Below are 12 crystals of space group I-4. Their volume per atom and minimum optical phonon frequency come from r2SCAN calculations run in the unnamed code.

| crystal | volume per atom (Å³) | min. optical phonon at Γ (cm⁻¹) |
|---|---|---|
| In2AgAuS4 | 24.377 | -27.40 |
| LiAgB2Te4 | 23.868 | 46.33 |
| SiGe5N8 | 10.963 | 162.85 |
| Na2GaInS4 | 24.622 | 89.84 |
| Al5Sb4As | 28.017 | 88.05 |
| GaInAu2S4 | 22.624 | -44.12 |
| BaLiAgGeSe4 | 26.336 | 37.27 |
| HfSi4C5 | 11.325 | 207.69 |
| Cu2ZnSnSe4 | 23.106 | 60.96 |
| Zn4SiSnO8 | 12.334 | 81.21 |
| GaCuHg2S4 | 21.981 | 35.51 |
| ZrSnS4 | 29.805 | 68.47 |

In this table the minimum optical phonon frequency and the volume per atom show no clear relation. Taking only the 3 crystals that contain silicon, the mean volume per atom comes to 11.541 Å³, against 24.971 Å³ for the remaining ones. The volume per atom ranges from 10.963 Å³ for SiGe5N8 up to 29.805 Å³ for ZrSnS4. The phonon frequencies below follow the common convention that an imaginary frequency is printed as a negative number. If such a value occurs, the structure is unstable in the form shown. Some of these crystals exist only on paper. Calculations like these do not show which of them can be made.